**Table of bulk modulus, shear modulus, formation energy and minimum optical phonon frequency for crystals of space group C2/m**

All 9 crystals of space group C2/m in the table were run through MACE 0.3.16 with MACE-MPA-0 to obtain their bulk modulus, shear modulus, formation energy and minimum optical phonon frequency.

| crystal | bulk modulus (GPa) | shear modulus (GPa) | formation energy (eV/atom) | min. optical phonon at Γ (cm⁻¹) |
|---|---|---|---|---|
| HfTa3C4 | 357.7 | 227.82 | −0.781 | 98.98 |
| Co7Cu | 189.2 | 94.33 | 0.061 | 130.47 |
| TaAsP | 169.7 | 80.14 | −0.545 | 100.11 |
| Fe3Ni2Pt | 180.1 | 73.45 | −0.114 | 118.05 |
| ZrHfNb2O8 | 202.6 | 70.58 | −3.044 | −110.47 |
| Ni3AuSn4 | 93.2 | 37.27 | −0.225 | 61.44 |
| SnPb5Te6 | 38.1 | 20.36 | −0.411 | 24.78 |
| GaIn2Te3 | 37.4 | 17.06 | −0.296 | 35.60 |
| LiPbIO | 17.9 | 6.88 | −1.337 | 35.15 |

HfTa3C4 has the highest shear modulus of the set, 227.82 GPa, while the lowest shear modulus is that of LiPbIO, 6.88 GPa. On the whole, shear modulus and bulk modulus rise together. Where the shear modulus is higher, the bulk modulus is mostly higher too. Not every pair follows the tendency. The shear modulus of TaAsP is higher than that of ZrHfNb2O8 (80.14 GPa versus 70.58 GPa), while its bulk modulus of 169.7 GPa is lower than the 202.6 GPa of ZrHfNb2O8. Where the table lists a negative phonon frequency, read it as imaginary. Such a mode means that this form of the structure is not stable.